Elastic constant C11, elastic constant C12, volume per atom and elastic constant C44 of crystals of three elements

The following table collects the elastic constant C11, elastic constant C12, volume per atom and elastic constant C44 for 6 crystals of three elements. Every entry comes from a calculation with PBE in GPAW.

```
crystal,structure,C11 (GPa),C12 (GPa),volume per atom (Å³),C44 (GPa)
BaAuBi,P6_3/mmc,88,42.41,33.92,18.06
SrMg2Bi2,P-3m1,65,20.90,32.69,23.04
Rb2WCl6,Fm-3m,16,7.94,29.20,6.52
Ge4Te3S,R3m,79,20.09,26.68,29.78
LiMg2Ga,Heusler,51,34.29,18.71,35.89
ZrVC2,P4/mmm,463,151.63,11.12,156.91
```

Of all the crystals listed, BaAuBi has the largest volume per atom, 33.92 Å³, while ZrVC2 has the smallest, 11.12 Å³. Comparing the columns, crystals with a larger volume per atom mostly have a lower elastic constant C44. An exception appears with BaAuBi and Rb2WCl6. Although BaAuBi has the larger volume per atom (33.92 Å³ against 29.20 Å³), its elastic constant C44 of 18.06 GPa is higher than the 6.52 GPa of Rb2WCl6.